Young's modulus, bulk modulus and minimum optical phonon frequency for a set of crystals that contain manganese

This table collects Young's modulus, bulk modulus and minimum optical phonon frequency for 14 crystals that contain manganese, each calculated with PET-OMat-S in UPET 0.3.1.

```
crystal,Young's modulus (GPa),bulk modulus (GPa),min. optical phonon at Γ (cm⁻¹)
Mn2TeS (R3m),17.95,26.5,31
Mn2Fe2Ni5Pt (P4mm),177.25,162.3,56
MnFe4Ni3Pd2 (P4mm),206.75,174.9,59
YMn2Sb2 (P-3m1),25.78,48.6,62
Mn2Fe3Pt3 (Pmm2),285.67,259.9,77
Mn4CoNi2Pt (P4mm),154.90,159.8,79
MnFeNi3Ir3 (P-4m2),270.51,163.6,100
MnCoNi5Pt (Pmmm),218.58,180.1,113
MnGa2Fe (P4/mmm),124.22,98.7,118
MnFeNi4Pd2 (P4/mmm),210.83,168.3,125
Mn3WAs2P2 (Pm),213.16,125.0,127
Mn3Fe3Si2 (P-6m2),177.45,165.1,128
Mn4GeS8 (F-43m),100.18,106.8,137
Mn2CrNi3P3 (Amm2),199.42,142.2,148
```

- As a rule, the entries with a higher bulk modulus are also those with a higher Young's modulus.
- Mn3Fe3Si2 and Mn3WAs2P2 go against this: Mn3Fe3Si2 has the higher bulk modulus of the two (165.1 GPa against 125.0 GPa), yet its Young's modulus is lower, 177.45 GPa against 213.16 GPa.
- Likewise, MnFe4Ni3Pd2 has a higher bulk modulus than MnFeNi3Ir3, 174.9 GPa compared with 163.6 GPa, while its Young's modulus is lower, with 206.75 GPa for MnFe4Ni3Pd2 and 270.51 GPa for MnFeNi3Ir3.
- Young's modulus ranges from 17.95 GPa for Mn2TeS up to 285.67 GPa for Mn2Fe3Pt3.
- Split by whether they contain iron, the crystals differ in mean Young's modulus: 207.53 GPa for those 7, 132.85 GPa for the others.